## The distance to the site's neighbours, maximum gap near the Fermi level and change in volume per atom of point defects in crystals that contain carbon

The table collects calculated distance to the site's neighbours, maximum gap near the Fermi level and change in volume per atom for 9 point defects in crystals that contain carbon. The method was PBE, and the program VASP.

```
crystal    crystal structure                      defect  mean distance to neighbours (Å)  max. gap near the Fermi level (eV)  change in volume (%)
HfSiC2                  P3m1                     16.7% P                             2.35                                0.42                  9.18
ZrSiC2                  P3m1  Bi-doped, cell of 36 atoms                             2.32                                0.79                  3.18
MgCO3                   R-3c  Cd-doped, cell of 40 atoms                             2.30                                4.56                  3.23
TiSiC2                P6_3mc                    12.5% Sb                             2.13                                1.02                  2.97
SiSnC2                P6_3mc   N-doped, cell of 32 atoms                             2.11                                0.30                  0.03
Al4C3                   R-3m   N-doped, cell of 28 atoms                             2.06                                1.39                 −0.91
Cs4PdPtC4              P-3m1  Co-doped, cell of 40 atoms                             1.92                                0.21                 −0.41
SiC              zinc blende   B-doped, cell of 32 atoms                             1.75                                1.36                 −2.09
MgCdC2O6                 R-3  Al-doped, cell of 40 atoms                             1.73                                3.10                  2.18
```

- No crystal in the table exceeds HfSiC2 with 16.7% P in change in volume per atom, which reaches 9.18 % there, and none falls below B-doped SiC, at −2.09 %.
- As a rule, though not always, the crystals whose change in volume per atom is larger are also those whose distance to the site's neighbours is larger.
- The tendency has exceptions. One is Al-doped MgCdC2O6, which has a larger change in volume per atom than N-doped Al4C3 (2.18 % against −0.91 %) but a distance to the site's neighbours of 1.73 Å, smaller than the 2.06 Å of N-doped Al4C3.